In this table you will find 6 crystals of space group P4/nmm. I computed their band gap, lattice parameter a and density with rSCAN, running GPAW. Unlike the other values, the mean atomic mass follows from the chemical formula and not from the calculations.

```
crystal  band gap (eV)  mean atomic mass (u)  a (Å)  density (g/cm³)
LiBeP              1.5                    16  3.613            1.986
LiBeAs             1.4                    30  3.745            3.467
LiBeSb             0.9                    46  4.058            4.197
KLiSe              3.2                    42  4.496            2.844
RbLiSe             2.9                    57  4.612            3.565
CsLiSe             2.8                    73  4.694            4.137
```

Broadly, I see mean atomic mass and lattice parameter a rising and falling together here, in the sense that a higher mean atomic mass tends to come with a larger lattice parameter a. Not every pair fits. For LiBeSb and KLiSe the mean atomic mass is 46 u and 42 u, the lattice parameter a 4.058 Å and 4.496 Å, so LiBeSb has the smaller lattice parameter a in spite of its higher mean atomic mass. Down the group, the lattice parameter a goes up without a break: LiBeP 3.613 Å, LiBeAs 3.745 Å, LiBeSb 4.058 Å.